### Calculated shear modulus and transverse speed of sound for crystals of space group I-42m

Using MACE at the MACE-MPA-0 level, we calculated the shear modulus and transverse speed of sound of 15 crystals of space group I-42m. The values are listed below. Whether all of these crystals can be made is not something this type of calculation can answer, and some exist only on paper.

| crystal | shear modulus (GPa) | transverse speed of sound (km/s) |
|---|---|---|
| Mg2AlCuS4 | 23.54 | 3.0 |
| Mg2ScCuS4 | 16.60 | 2.5 |
| CaZn3O4 | 28.62 | 2.5 |
| Ba6SiGeO10 | 34.06 | 2.5 |
| Al4GeSb2Te | 23.86 | 2.4 |
| In2CdGeP4 | 25.60 | 2.4 |
| In2CdGeAs4 | 20.14 | 2.0 |
| Pd4SeO3 | 26.13 | 1.8 |
| KAg2PS4 | 11.71 | 1.8 |
| Zn2GaAgTe4 | 16.99 | 1.8 |
| In2CdGeSb4 | 16.09 | 1.7 |
| Cs3NbO8 | 12.36 | 1.7 |
| Mn2InCuTe4 | 14.63 | 1.7 |
| MnCu2PbS4 | 8.86 | 1.3 |
| In2CdGeBi4 | 7.90 | 1.1 |

The shear modulus ranges from 7.90 GPa for In2CdGeBi4 to 34.06 GPa for Ba6SiGeO10. There is a general tendency for the shear modulus to rise with the transverse speed of sound: a higher transverse speed of sound mostly goes with a higher shear modulus. Mg2ScCuS4 and Pd4SeO3 go against this tendency. The transverse speed of sound is higher for Mg2ScCuS4 (2.5 km/s) than for Pd4SeO3 (1.8 km/s), whereas the shear modulus of Mg2ScCuS4, 16.60 GPa, is lower than that of Pd4SeO3, 26.13 GPa.